Point defects in crystals that contain strontium and their distance to the site's neighbours and maximum gap near the Fermi level

This table covers 13 point defects in crystals that contain strontium. It gives their distance to the site's neighbours and maximum gap near the Fermi level, calculated with r2SCAN. The program was VASP 6.6.1.

```
crystal   crystal structure                      defect  mean distance to neighbours (Å)  max. gap near the Fermi level (eV)
Sr2NiWO6               I4/m                     16.7% N                           1.8471                                 0.3
Sr2PdO3                Immm   F-doped, cell of 30 atoms                           2.2542                                 0.5
SrCd2As2              P-3m1  Cu-doped, cell of 30 atoms                           2.6986                                 0.6
SrLiSb                 Pnma  Si-doped, cell of 24 atoms                           3.1819                                 0.8
Sr3AlAs3               Cmce  Ga-doped, cell of 28 atoms                           2.5093                                 1.2
SrAu2O4              I4_1/a  Rb-doped, cell of 28 atoms                           2.8006                                 1.6
SrCuSeF              P4/nmm                      25% Na                           2.3018                                 1.9
SrSnO3                 Imma  Ge-doped, cell of 30 atoms                           1.9358                                 2.3
SrO               rock salt  As-doped, cell of 32 atoms                           2.8409                                 2.4
SrTa2O6              P4/mmm  Hf-doped, cell of 36 atoms                           2.0606                                 2.7
Sr3V2O8                R-3m                    12.5% Sn                           1.9346                                 3.9
SrClF                P4/nmm                       25% O                           2.5199                                 4.5
SrHfO3                 Imma                     8.33% F                           2.2035                                 4.6
```

Si-doped SrLiSb has the largest distance to the site's neighbours in the table, 3.1819 Å. Sr2NiWO6 with 16.7% N has the smallest distance to the site's neighbours, 1.8471 Å. Sorting by distance to the site's neighbours gives no clear order in the maximum gap near the Fermi level. The mean distance to the site's neighbours is 2.2347 Å for the 8 crystals that contain oxygen, and 2.6423 Å for the rest.